## Table of mean nearest-neighbour distance, band gap and density for crystals that contain lithium

The table below gives calculated mean nearest-neighbour distance, band gap and density for 11 crystals that contain lithium, obtained with PBE+D3 as implemented in CP2K. Please note that the mean atomic mass is fixed by the formula alone and is not one of the calculated quantities.

| crystal | structure | mean atomic mass (u) | mean nearest-neighbour distance (Å) | band gap (eV) | density (g/cm³) |
|---|---|---|---|---|---|
| LiF | rock salt | 12.97 | 2.002 | 9.229 | 2.683 |
| LiHN2O6 | R32 | 13.20 | 1.454 | 0.000 | 2.311 |
| LiHS | Ama2 | 13.34 | 1.725 | 3.357 | 1.452 |
| Li2H2SeO5 | P2_1 | 17.49 | 1.522 | 3.804 | 2.613 |
| LiGaS2 | R3m | 35.20 | 2.256 | 0.661 | 2.962 |
| NaLiBrCl | R3m | 36.32 | 2.712 | 4.577 | 2.834 |
| LiBr | rock salt | 43.42 | 2.716 | 5.027 | 3.598 |
| Li2InAs | P4/mmm | 50.91 | 2.752 | 0.000 | 4.912 |
| LiInSe2 | I-42d | 69.93 | 2.534 | 1.611 | 4.496 |
| LiAlTe2 | Amm2 | 72.28 | 2.726 | 0.000 | 4.575 |
| LiAgSnAs2 | P-4m2 | 76.67 | 2.643 | 0.000 | 5.544 |

Li2InAs has the largest mean nearest-neighbour distance of all entries, at 2.752 Å. At the other end is LiHN2O6, with 1.454 Å. As a rule, though not without exception, a larger mean nearest-neighbour distance is accompanied by a higher density in this set. One counter-example is NaLiBrCl, whose mean nearest-neighbour distance of 2.712 Å is larger than the 2.534 Å of LiInSe2. Even so, its density is lower, at 2.834 g/cm³ compared with 4.496 g/cm³. For NaLiBrCl and Li2InAs, the mean nearest-neighbour distance is much the same, 2.712 Å as against 2.752 Å. The density is not: 2.834 g/cm³ for NaLiBrCl and 4.912 g/cm³ for Li2InAs.